## Crystals of space group R-3m that contain tellurium and their minimum optical phonon frequency and lattice parameter a

This table covers 7 crystals of space group R-3m that contain tellurium. It shows the minimum optical phonon frequency and lattice parameter a of each. The values were computed with r2SCAN+rVV10, using VASP 6.6.1.

```
crystal	min. optical phonon at Γ (cm⁻¹)	a (Å)
Sc2Te2Se	54	4.00
GeBi2Te4	29	4.34
Bi2Te2S	37	4.26
Sb2Te3	48	4.29
Y2Te2S	50	4.18
SnSb2Te4	33	4.34
Sb2TeSe2	52	4.12
```

The lattice parameter a mostly falls as the minimum optical phonon frequency grows. A few crystals may break this pattern. Compare Sb2Te3 with Bi2Te2S. The minimum optical phonon frequency is higher for Sb2Te3, at 48 cm⁻¹ against 37 cm⁻¹. The lattice parameter a of Sb2Te3, 4.29 Å, is nevertheless larger than that of Bi2Te2S, 4.26 Å.